Table of calculated formation energy, mean nearest-neighbour distance and density for crystals of space group P3m1

We calculated the formation energy, mean nearest-neighbour distance and density of 18 crystals of space group P3m1 using PBEsol as implemented in VASP, and the results are collected in the following table. The column of mean atomic masses is derived from the formulas and is not a result of the calculations.

\begin{tabular}{lrrrr}
\hline
crystal & mean atomic mass (u) & formation energy (eV/atom) & mean nearest-neighbour distance (Å) & density (g/cm³) \\
\hline
MgZn4O5 & 36.6 & -1.73 & 1.973 & 5.124 \\
Ti2MoCN2 & 38.6 & -1.21 & 2.102 & 6.648 \\
ZrHfSi4N6 & 38.8 & -0.84 & 1.962 & 6.202 \\
Zn3TeS2 & 64.6 & -0.61 & 2.365 & 4.881 \\
HfTaNb2C2 & 94.9 & -0.60 & 2.194 & 11.108 \\
Cd2HgSeS2 & 94.8 & -0.44 & 2.550 & 6.017 \\
Al3Ni2Cu3Pd4 & 67.9 & -0.44 & 2.472 & 8.749 \\
Zn4Hg2TeSe5 & 98.8 & -0.43 & 2.502 & 6.467 \\
Al2Ga4As3P3 & 54.2 & -0.39 & 2.396 & 4.194 \\
Co6Ni2SiGe3 & 59.7 & -0.29 & 2.324 & 9.036 \\
In4Sb3P & 106.9 & -0.06 & 2.715 & 5.514 \\
Al4Tl4SbAs3P4 & 87.2 & -0.05 & 2.510 & 5.681 \\
CoRh3Ru2 & 95.0 & 0.07 & 2.594 & 12.130 \\
TiNb & 70.4 & 0.16 & 2.849 & 6.765 \\
Si5Ge6C & 49.0 & 0.23 & 2.293 & 4.125 \\
Si3Ge5Sn3C & 68.0 & 0.26 & 2.372 & 4.991 \\
Ta3Si3Ge5C & 83.5 & 0.40 & 2.319 & 7.083 \\
GeSnC2 & 53.8 & 0.77 & 1.965 & 6.268 \\
\hline
\end{tabular}

Across the table, the mean atomic mass generally follows the mean nearest-neighbour distance: where the mean nearest-neighbour distance is larger, the mean atomic mass is usually higher too. Not all pairs follow the trend. For Al3Ni2Cu3Pd4, the mean nearest-neighbour distance is larger than for HfTaNb2C2 (2.472 Å against 2.194 Å), while the mean atomic mass of Al3Ni2Cu3Pd4 (67.9 u) is lower than that of HfTaNb2C2 (94.9 u).